For 10 oxygen interstitials in crystals that contain silicon we calculated the density of states near the Fermi level and defect formation energy with PBEsol, using Quantum ESPRESSO 7.5, and the results are collected in the following table.

```
crystal	crystal structure	defect	DOS within 0.4 eV of the Fermi level (states/eV per atom)	defect formation energy (eV)
Mg14SiSb	P-6m2	O interstitial, cell of 33 atoms	0.352	-4.5
ZrHfMo2Si2	Pmc2_1	O interstitial, cell of 25 atoms	0.453	-2.6
Si3Sn2	R3m	O interstitial, cell of 31 atoms	0.193	-1.9
HfSi	Pnma	O interstitial, cell of 33 atoms	0.319	-1.8
Ti4Si7Ge	C2	O interstitial, cell of 25 atoms	0.358	-1.0
NbSi2	P6_222	O interstitial, cell of 28 atoms	0.295	-0.3
TaSiAs	P4/nmm	O interstitial, cell of 25 atoms	0.258	-0.2
MoSiGe	I4mm	O interstitial, cell of 28 atoms	0.180	0.3
TaWMo2Si8	Pmmm	O interstitial, cell of 25 atoms	0.203	0.4
MoSi2	I4/mmm	O interstitial, cell of 28 atoms	0.176	1.8
```

The highest density of states near the Fermi level belongs to the O interstitial in ZrHfMo2Si2 (0.453 states/eV per atom). The lowest density of states near the Fermi level belongs to the O interstitial in MoSi2 (0.176 states/eV per atom). As a rule of thumb for this table, the defect formation energy is lower in crystals whose density of states near the Fermi level is higher. Not every pair fits. The O interstitial in NbSi2 has a density of states near the Fermi level of 0.295 states/eV per atom and the O interstitial in Si3Sn2 one of 0.193 states/eV per atom, so the density of states near the Fermi level of the O interstitial in NbSi2 is higher, but the defect formation energy of the O interstitial in NbSi2 is higher: -0.3 eV, compared with -1.9 eV for the O interstitial in Si3Sn2. Compare the O interstitial in Mg14SiSb and the O interstitial in Ti4Si7Ge. Their densities of states near the Fermi level are close, at 0.352 states/eV per atom and 0.358 states/eV per atom, while the defect formation energy is -4.5 eV for the O interstitial in Mg14SiSb and -1.0 eV for the O interstitial in Ti4Si7Ge. The defects considered here are neutral, with energies given for atoms exchanged with the pure elements.